**Calculated distance to the site's neighbours, change in volume per atom and maximum gap near the Fermi level of point defects in crystals that contain oxygen**

Calculated values of distance to the site's neighbours, change in volume per atom and maximum gap near the Fermi level are given for 17 point defects in crystals that contain oxygen. All calculations were carried out in the unnamed code at the PBEsol level.

```
crystal     crystal structure                                                               defect  mean distance to neighbours (Å)  change in volume (%)  max. gap near the Fermi level (eV)
LiNbO3                    R-3                                           Se-doped, cell of 40 atoms                            2.534                  6.19                                2.51
Ba2TaAlO6               Fm-3m                                           Hf-doped, cell of 40 atoms                            2.043                  3.23                                3.25
TiZnO3                    R-3                                                             12.5% Cd                            2.246                  1.81                                3.07
Na3VO4                  I-42m                                           Mo-doped, cell of 32 atoms                            1.820                  1.33                                3.28
GaInO3                   C2/m                                                               25% Zn                            1.931                  1.15                                1.51
Cu2O                    Pn-3m                                           Pd-doped, cell of 24 atoms                            2.020                  1.04                                0.21
MgZnO2                 Pmc2_1                                                             12.5% Ga                            1.888                  0.97                                1.87
ZrHfSi2O8               I-4m2                                           Ge-doped, cell of 48 atoms                            1.738                  0.95                                4.72
CdSnO3                    R32                                           Nb-doped, cell of 40 atoms                            2.013                  0.83                                0.72
SiGeO4                   Cmmm  Al-doped, −1.5% biaxial strain in the (001) plane, cell of 48 atoms                            1.869                  0.54                                3.31
Li2MnO3                  C2/m                                            N-doped, cell of 36 atoms                            2.043                  0.36                                0.77
ZnAg2O4              I4_1/amd                                           Ga-doped, cell of 28 atoms                            1.867                  0.22                                0.31
Ba3HfTi2O9               Cmm2                                            F-doped, cell of 30 atoms                            2.120                 -0.26                                2.36
Mg5ZnO6                  Amm2                                                                5% Li                            2.096                 -0.61                                2.42
Ba3In2O5F2             I4/mmm                                           Ti-doped, cell of 24 atoms                            1.936                 -0.71                                1.96
Y2Si2O7                  C2/m                                                               10% Sc                            2.131                 -1.34                                4.81
MgHfTiO5                 Amm2                                            V-doped, cell of 48 atoms                            1.967                 -1.57                                2.37
```

The smallest change in volume per atom was calculated for V-doped MgHfTiO5, -1.57 %, whereas Se-doped LiNbO3 reaches the largest change in volume per atom in the set, 6.19 %. Within this set, the maximum gap near the Fermi level cannot be inferred from the change in volume per atom in any clear way.